**Band gap, surface energy, mean nearest-neighbour distance and ionisation energy in films that contain zinc, calculated values**

For 11 films that contain zinc, the table gives the band gap, surface energy, mean nearest-neighbour distance and ionisation energy as calculated with HSE06 using VASP 6.6.1.

```json
[
  {"crystal": "Ta2ZnO6(001)", "crystal structure": "P4_2/mnm", "film": "4.6 Å", "band gap (eV)": 2.32, "surface energy (J/m²)": 2.7, "mean nearest-neighbour distance (Å)": 1.857, "ionisation energy (eV)": 9.03},
  {"crystal": "CdZnS2(110)", "crystal structure": "I-42d", "film": "4.0 Å", "band gap (eV)": 3.46, "surface energy (J/m²)": 0.3, "mean nearest-neighbour distance (Å)": 2.314, "ionisation energy (eV)": 6.74},
  {"crystal": "MgZn3Cd2S6(10-10)", "crystal structure": "P31m", "film": "5.9 Å", "band gap (eV)": 3.55, "surface energy (J/m²)": 0.4, "mean nearest-neighbour distance (Å)": 2.332, "ionisation energy (eV)": 6.83},
  {"crystal": "ZnHgS2(11-20)", "crystal structure": "R3m", "film": "7.9 Å", "band gap (eV)": 2.37, "surface energy (J/m²)": 0.2, "mean nearest-neighbour distance (Å)": 2.348, "ionisation energy (eV)": 6.48},
  {"crystal": "ZnAlAsSe(11-20)", "crystal structure": "R3m", "film": "4.0 Å", "band gap (eV)": 3.36, "surface energy (J/m²)": 0.5, "mean nearest-neighbour distance (Å)": 2.382, "ionisation energy (eV)": 6.33},
  {"crystal": "MgZnSe2(110)", "crystal structure": "I-42d", "film": "4.1 Å", "band gap (eV)": 3.76, "surface energy (J/m²)": 0.3, "mean nearest-neighbour distance (Å)": 2.411, "ionisation energy (eV)": 6.79},
  {"crystal": "SrZnAsF(100)", "crystal structure": "P4/nmm", "film": "8.1 Å", "band gap (eV)": 1.64, "surface energy (J/m²)": 0.7, "mean nearest-neighbour distance (Å)": 2.438, "ionisation energy (eV)": 3.95},
  {"crystal": "SrZn2P2(11-20)", "crystal structure": "P-3m1", "film": "6.1 Å", "band gap (eV)": 1.54, "surface energy (J/m²)": 0.7, "mean nearest-neighbour distance (Å)": 2.518, "ionisation energy (eV)": 4.30},
  {"crystal": "KZnP(11-20)", "crystal structure": "P6_3/mmc", "film": "4.0 Å", "band gap (eV)": 1.90, "surface energy (J/m²)": 0.5, "mean nearest-neighbour distance (Å)": 2.528, "ionisation energy (eV)": 3.21},
  {"crystal": "ZnAlSbTe(11-20)", "crystal structure": "R3m", "film": "8.7 Å", "band gap (eV)": 1.94, "surface energy (J/m²)": 0.4, "mean nearest-neighbour distance (Å)": 2.627, "ionisation energy (eV)": 5.48},
  {"crystal": "ZnInAgTe3(010)", "crystal structure": "Cm", "film": "6.7 Å", "band gap (eV)": 1.75, "surface energy (J/m²)": 0.3, "mean nearest-neighbour distance (Å)": 2.671, "ionisation energy (eV)": 5.59}
]
```

Ta2ZnO6(001) has the highest ionisation energy in the table (9.03 eV). The lowest belongs to KZnP(11-20) (3.21 eV). In most cases, a crystal with a larger mean nearest-neighbour distance has a lower ionisation energy. ZnInAgTe3(010) has a larger mean nearest-neighbour distance than SrZnAsF(100) (2.671 Å against 2.438 Å). Its ionisation energy, at 5.59 eV, is nevertheless higher than the 3.95 eV of SrZnAsF(100). With almost equal mean nearest-neighbour distance, 2.411 Å for MgZnSe2(110) and 2.438 Å for SrZnAsF(100), the two differ clearly in ionisation energy: 6.79 eV against 3.95 eV.